This table covers 11 crystals of space group Pm-3m. Their shear modulus, formation energy, bulk modulus and mean nearest-neighbour distance were calculated in SIESTA 5.4.2 at the LDA level.

```
crystal    shear modulus (GPa)  formation energy (eV/atom)  bulk modulus (GPa)  mean nearest-neighbour distance (Å)
NbW3C4                   193.5                     -0.0498              387.60                                2.176
Cd4SO3                    53.5                     -1.1208              143.68                                2.410
Cd4S3O                    40.8                     -0.7705              102.90                                2.597
Ba3MgO4                   47.8                     -2.6604               91.69                                2.643
ScSn3As4                  44.1                     -0.3675               81.33                                2.825
ScGe4Sn3                  14.8                     -0.0075               70.04                                2.826
SrPb3S4                   34.9                     -1.1517               64.34                                2.945
CaMg3Se4                  43.3                     -1.5189               64.12                                2.770
Ba3SrCl8                  14.6                     -2.9593               42.39                                3.011
Li12Bi3Sb                 28.1                     -0.6371               34.37                                2.813
Na4H3I                    13.7                     -0.4557               21.27                                2.765
```

Crystals with a higher shear modulus tend to have a smaller mean nearest-neighbour distance. Despite a shear modulus of 34.9 GPa, higher than the 13.7 GPa of Na4H3I, SrPb3S4 has a mean nearest-neighbour distance of 2.945 Å, which is larger than the 2.765 Å of Na4H3I. Likewise, the mean nearest-neighbour distance of ScSn3As4 is larger than that of Cd4S3O (2.825 Å against 2.597 Å), even though ScSn3As4 has the higher shear modulus, 44.1 GPa compared with 40.8 GPa.